### Density and bulk modulus for a set of crystals that contain aluminium

The density and bulk modulus in the following table were computed in MACE 0.3.16 with MACE-MPA-0, for 20 crystals that contain aluminium.

| crystal | structure | density (g/cm³) | bulk modulus (GPa) |
|---|---|---|---|
| Ti2Ta2AlRu5 | Amm2 | 11.0 | 245.1 |
| Sc6TiAlN8 | Fm-3m | 4.4 | 225.5 |
| ScAlN2 | P4/mmm | 4.1 | 224.5 |
| AlGaFe2Co4 | P4/nmm | 7.8 | 214.1 |
| LuAl6GaO12 | R3 | 5.3 | 209.2 |
| Al3InO6 | R3 | 5.0 | 202.4 |
| MgZrAl2O6 | P4/mmm | 4.5 | 192.0 |
| Ta2Al3Ni | R-3m | 9.4 | 188.2 |
| LaLuSc2Al4O12 | C2/m | 5.1 | 166.3 |
| ZrTaAlC | P-6m2 | 8.2 | 151.2 |
| LaSc2AlO6 | R3 | 4.8 | 147.6 |
| LuScAl2O6 | P2_1/c | 5.5 | 145.8 |
| Al5NiCu4 | Cm | 5.4 | 120.8 |
| Zr4MnAl7 | Amm2 | 4.8 | 116.1 |
| ScZr3Al12 | P4mm | 3.9 | 106.1 |
| Th2AlAu3 | P-6m2 | 13.0 | 100.7 |
| Sc2Nb2AlGa3Sb4 | Cm | 6.9 | 86.8 |
| ThLuAl6 | P-6m2 | 5.8 | 85.3 |
| AlGa2As2N | Imm2 | 4.9 | 75.8 |
| AlIn2As2P | P3m1 | 4.6 | 62.1 |

The bulk modulus does not follow the density in any obvious pattern here. Taking the 3 crystals that contain tantalum on their own, their density averages 9.5 g/cm³, against 5.6 g/cm³ for the rest. The density ranges from 3.9 g/cm³ for ScZr3Al12 to 13.0 g/cm³ for Th2AlAu3.